## Table of elastic constant C33 and longitudinal speed of sound for crystals that contain niobium

This table collects the calculated elastic constant C33 and longitudinal speed of sound of 9 crystals that contain niobium. All values come from SevenNet-0 calculations carried out in SevenNet 0.13.0.

```
crystal,C33 (GPa),longitudinal speed of sound (km/s)
TiNbN2 (P4/mmm),604.1,7.90
TiNbN2 (P-6m2),693.5,8.73
ScNbInC (P6_3mc),180.8,5.19
NbRh6Mo (P-6m2),359.9,5.30
HfNbO4 (I4_1/amd),408.6,6.08
TaNbAg2O6 (R-3),232.0,5.53
Nb2Co3Mo (R-3m),295.2,5.71
TaNbN2 (P-62m),758.4,6.82
Hf2Nb2C3 (I4/mmm),374.9,5.93
```

Crystals with a higher longitudinal speed of sound tend to have a higher elastic constant C33 as well. Compare TiNbN2 (P4/mmm) with TaNbN2: the longitudinal speed of sound is 7.90 km/s for TiNbN2 (P4/mmm) and 6.82 km/s for TaNbN2, so higher for TiNbN2 (P4/mmm), whereas the elastic constant C33 of TiNbN2 (P4/mmm), 604.1 GPa, is lower than that of TaNbN2, 758.4 GPa. The elastic constant C33 ranges from 180.8 GPa for ScNbInC to 758.4 GPa for TaNbN2.